### Computed mean nearest-neighbour distance and density of states near the Fermi level for crystals of two elements

The table lists 10 crystals of two elements with their mean nearest-neighbour distance and density of states near the Fermi level. All values were calculated with PBE+SOC in SIESTA.

```
crystal,structure,mean nearest-neighbour distance (Å),DOS within 0.2 eV of the Fermi level (states/eV per atom)
SrLi,CsCl type,3.6302,0.959
MgAg,CsCl type,2.8964,0.285
InCu,R-3m,2.8236,0.371
Pb7C,Amm2,2.7637,0.507
ScSe,rock salt,2.7505,0.642
ScS,rock salt,2.6116,0.534
Sn7C,Amm2,2.5807,0.275
Ag2F,CdI2 type,2.4848,0.128
Na2F,CdI2 type,2.4003,0.152
ScN,rock salt,2.2586,0.022
```

In general, a larger mean nearest-neighbour distance goes with a higher density of states near the Fermi level. Compare MgAg with ScSe. The mean nearest-neighbour distance is 2.8964 Å for MgAg and 2.7505 Å for ScSe. The density of states near the Fermi level is 0.285 states/eV per atom for MgAg and 0.642 states/eV per atom for ScSe, so it is lower for the crystal with the larger mean nearest-neighbour distance.

InCu and ScS also break the trend. InCu has the larger mean nearest-neighbour distance (2.8236 Å against 2.6116 Å), but its density of states near the Fermi level is lower (0.371 states/eV per atom against 0.534 states/eV per atom). SrLi has the largest mean nearest-neighbour distance in the table, 3.6302 Å. ScN has the smallest, 2.2586 Å.